Films with (0001) faces and their calculated mean nearest-neighbour distance and surface energy

The table lists the mean nearest-neighbour distance and surface energy of 17 films with (0001) faces, as calculated with MACE-MPA-0 in MACE.

```
crystal	crystal structure	film	mean nearest-neighbour distance (Å)	surface energy (J/m²)
Bi(0001)	R-3m	7.8 Å	3.075	0.159
LiTaO3(0001)	R-3	14.5 Å	1.955	0.290
LiHg3(0001)	P6_3/mmc	9.6 Å	3.074	0.328
Sr3CrN3(0001)	P6_3/m	13.1 Å	2.113	0.540
Sm(0001)	hcp	5.9 Å	3.424	0.703
Nb3Te4(0001)	P6_3/m	7.3 Å	2.742	0.711
Gd2O3(0001)	P-3m1	11.7 Å	2.320	0.791
GaInO3(0001)	R-3	18.8 Å	2.007	1.195
Ti2O3(0001)	R-3c	4.7 Å	1.880	1.241
Sc2O3(0001)	R-3c	4.8 Å	1.957	1.340
Mn3Ga(0001)	P6_3/mmc	4.2 Å	2.601	1.636
CoNi3(0001)	P6_3/mmc	4.0 Å	2.410	1.873
TiNiO3(0001)	R-3	13.8 Å	1.883	1.879
SiO2(0001)	P3_121	10.9 Å	1.604	2.201
Co(0001)	hcp	12.1 Å	2.444	2.271
WMo2(0001)	CdI2 type	13.6 Å	2.664	3.296
WMo3(0001)	R-3m	5.4 Å	2.560	3.356
```

Among the crystals listed, Sm(0001) has the largest mean nearest-neighbour distance, at 3.424 Å, and SiO2(0001) the smallest, at 1.604 Å. The mean nearest-neighbour distance and the surface energy do not appear to be related in any clear way here. Although Mn3Ga(0001) and WMo3(0001) have almost equal mean nearest-neighbour distances, 2.601 Å and 2.560 Å, their surface energies are clearly different, at 1.636 J/m² and 3.356 J/m².